**Calculated density of states near the Fermi level and Fermi velocity of crystals that contain copper**

For 8 crystals that contain copper, we calculated the density of states near the Fermi level and Fermi velocity with r2SCAN, using GPAW 26.7.0, and gathered the results in the table. The structures themselves were not relaxed in these calculations. That step had been done earlier with PBEsol. Unlike the other properties, the mean atomic mass needs no calculation beyond simple arithmetic, since it comes straight from the formula.

| crystal | structure | DOS within 0.2 eV of the Fermi level (states/eV per atom) | mean Fermi velocity (×10⁵ m/s) | mean atomic mass (u) |
|---|---|---|---|---|
| Co2CuMo | P4/mmm | 0.99 | 2.840 | 69 |
| MgCuO2 | P-6m2 | 0.43 | 2.986 | 30 |
| ScCu2 | I4/mmm | 0.35 | 5.395 | 57 |
| CuSbTe2 | R-3m | 0.32 | 8.706 | 110 |
| InCu | P3m1 | 0.35 | 9.284 | 89 |
| Al2CuAg | P-3m1 | 0.36 | 10.422 | 56 |
| CuAu | Pmmn | 0.25 | 11.147 | 130 |
| Al2Cu | antifluorite | 0.26 | 11.939 | 39 |

Of all the crystals here, Al2Cu has the highest Fermi velocity (11.939 ×10⁵ m/s) and Co2CuMo the lowest (2.840 ×10⁵ m/s). A higher Fermi velocity mostly comes with a lower density of states near the Fermi level. The trend does not hold for Al2CuAg and CuSbTe2. With 10.422 ×10⁵ m/s against 8.706 ×10⁵ m/s, Al2CuAg is the one whose Fermi velocity is higher, but its density of states near the Fermi level is higher (0.36 states/eV per atom against 0.32 states/eV per atom).